Using WC in Quantum ESPRESSO, we calculated the band gap and lattice parameter a of 11 crystals of space group P4/mmm that contain oxygen, and the results are listed below. The mean atomic mass is not a calculated result. It follows directly from the formula.

| crystal | band gap (eV) | a (Å) | mean atomic mass (u) |
|---|---|---|---|
| Nb4TlO5F | 0.0 | 4.15 | 61.36 |
| HfSnO4 | 0.7 | 3.59 | 60.20 |
| KNb4O5F | 0.0 | 4.15 | 46.34 |
| NaLaZr2O6 | 3.1 | 4.07 | 44.03 |
| Ba2TiSnO6 | 1.9 | 4.07 | 53.72 |
| ZrNbPb2O6 | 0.0 | 4.10 | 69.45 |
| BaZr2PbO6 | 3.3 | 4.17 | 62.30 |
| BaSrZr2O6 | 3.2 | 4.16 | 50.34 |
| CaCuO2 | 0.0 | 3.83 | 33.91 |
| TaRuPb2O6 | 0.0 | 4.00 | 79.24 |
| NaLaHf2O6 | 3.6 | 4.06 | 61.49 |

There is no obvious link between band gap and lattice parameter a among these crystals.